## Mean nearest-neighbour distance, effective electron mass, band gap and effective hole mass across crystals of space group Cm that contain sulfur

Calculations with rev-vdW-DF2, run in VASP, supply the mean nearest-neighbour distance, effective electron mass, band gap and effective hole mass of the 14 crystals of space group Cm that contain sulfur in the table.

```
crystal	mean nearest-neighbour distance (Å)	electron mass (mₑ)	band gap (eV)	hole mass (mₑ)
W3Te5S	2.59	1.1	0.82	1.34
Mo4Se7S	2.49	0.6	0.81	0.95
WMoTe2S2	2.51	0.6	0.90	1.54
BiSbTeSeS	2.82	0.4	0.39	0.28
Sb4Te3S3	2.82	0.3	0.53	0.21
Ge6Sn2SeS7	2.50	0.2	0.92	0.49
Bi3SbS6	2.61	0.2	0.58	0.94
Sn8Se5S3	2.71	0.2	0.71	0.30
Bi5SbS9	2.76	0.2	0.53	0.46
Ga4Te2SeS	2.50	0.2	0.40	0.28
AlIn7S8	2.49	0.2	0.86	0.29
Pb4TeSe2S	2.85	0.2	0.59	0.20
Bi5SbTe2S7	2.80	0.1	0.32	0.26
In3Se2S	2.62	0.1	0.34	0.14
```

On the whole, the band gap grows with the effective hole mass: where the effective hole mass is larger, the band gap is mostly larger too. Bi3SbS6 and AlIn7S8 run against this trend: Bi3SbS6 has the larger effective hole mass (0.94 mₑ against 0.29 mₑ), yet its band gap is smaller, 0.58 eV against 0.86 eV.